## Computed degree of spin polarisation near the Fermi level and maximum atomic spin moment for crystals of three elements

We worked through 7 crystals of three elements in Quantum ESPRESSO, computing the degree of spin polarisation near the Fermi level and maximum atomic spin moment of each with TPSS, and the results went into the table below. Before any of this, the crystal structures had been relaxed with PBE.

| crystal | degree of spin polarisation (%) | max. spin moment of an atom (μB) |
|---|---|---|
| FeNiPt2 (P4/mmm) | 53.7 | 3.4 |
| CoNi3B2 (Fmm2) | 14.4 | 1.0 |
| FeIrP (Amm2) | 46.9 | 2.4 |
| Fe3CoB4 (Pm) | 56.1 | 1.5 |
| FeCoP (Amm2) | 62.8 | 2.1 |
| MnCd2Rh (Heusler) | 25.8 | 4.0 |
| MnCo2Ni (Pmma) | 22.4 | 3.1 |

FeCoP stood out with the highest degree of spin polarisation near the Fermi level of the set, 62.8 %, and CoNi3B2 with the lowest degree of spin polarisation near the Fermi level, 14.4 %. Knowing the maximum atomic spin moment of a crystal in this set told us little about its degree of spin polarisation near the Fermi level.